Ionisation energy, electron affinity and band gap for a set of single layers

Using VASP with HSE06, we obtained the ionisation energy, electron affinity and band gap of 8 single layers, listed below. The crystal structures were relaxed beforehand with r2SCAN.

```
crystal,ionisation energy (eV),electron affinity (eV),band gap (eV)
B2PN,6.147,3.336,2.8
TiBr3,6.783,4.292,2.5
ZrHfSn2S8,7.231,5.071,2.2
B2AsN,5.761,3.602,2.2
CdBi2Te4,5.605,4.351,1.3
Bi5SbTe9,5.614,4.400,1.2
B2SbN,5.008,4.106,0.9
GaBi2SbTe6,5.426,4.649,0.8
```

As a general tendency, the ionisation energy is higher in crystals whose band gap is larger. Compare B2PN and ZrHfSn2S8: the band gap is larger for B2PN (2.8 eV against 2.2 eV), while the ionisation energy of B2PN is lower (6.147 eV against 7.231 eV). At the two ends of the ionisation energy range sit ZrHfSn2S8, with 7.231 eV, and B2SbN, with 5.008 eV. For the 3 crystals that contain antimony, the ionisation energy averages 5.349 eV. The other crystals average 6.305 eV.